### Point defects in crystals that contain gallium: maximum atomic spin moment and maximum gap near the Fermi level

Calculations with LAK in VASP 6.6.1 gave the maximum atomic spin moment and maximum gap near the Fermi level of 7 point defects in crystals that contain gallium, which are collected in the table. The crystal structures had been relaxed beforehand with a different method, PBE.

| crystal | crystal structure | defect | max. spin moment of an atom (μB) | max. gap near the Fermi level (eV) |
|---|---|---|---|---|
| Al2Ga3InP6 | P3m1 | P vacancy (site 4 of 6), cell of 35 atoms | 0.145 | 0.25 |
| Al3GaO6 | R3 | Hg-doped, cell of 40 atoms | 0.167 | 3.71 |
| BaLaGaO4 | P2_12_12_1 | Cd-doped, cell of 28 atoms | 0.270 | 3.60 |
| Ga2In3As2P3 | R3m | In vacancy (next to 4 P), cell of 29 atoms | 0.333 | 0.34 |
| Ga4InN5 | R3m | Ga vacancy (site 4 of 4), cell of 29 atoms | 0.533 | 0.24 |
| GaBO3 | R-3c | B vacancy, cell of 39 atoms | 0.777 | 3.18 |
| GaF3 | R-3c | Fe-doped, cell of 32 atoms | 4.329 | 3.38 |

The maximum gap near the Fermi level does not follow the maximum atomic spin moment in any evident way here. The maximum atomic spin moment ranges from 0.145 μB for the P vacancy in Al2Ga3InP6 to 4.329 μB for Fe-doped GaF3.